## Table of layer spacing and interlayer binding energy, sheets that contain gallium

For 7 sheets that contain gallium, layer spacing and interlayer binding energy were computed. The method was PET-OMat-S+D3(BJ), and the program was UPET 0.3.1. The table shows the results.

```
crystal                     form  layer spacing (Å)  binding energy of the two layers (J/m²)
GaTe     turned 180°, Te over Ga              8.243                                   0.2982
GaInS2    turned 180°, S over In              7.918                                   0.2919
GaSe        parallel, Se over Se              8.579                                   0.1915
GaInSeS  turned 180°, Se over In              8.048                                   0.3003
GaInTeS   turned 180°, S over Te              8.868                                   0.1878
Ga2SeS       parallel, S over Se              8.418                                   0.1924
ScGaS3       parallel, S over Ga              9.130                                   0.4333
```

The interlayer binding energy is highest for ScGaS3 (0.4333 J/m²) and lowest for GaInTeS (0.1878 J/m²). In this table, the interlayer binding energy does not follow the layer spacing in any clear way. Of the crystals in the table, 3 contain selenium. Mean interlayer binding energy of this group: 0.2281 J/m². Mean interlayer binding energy of the others: 0.3028 J/m².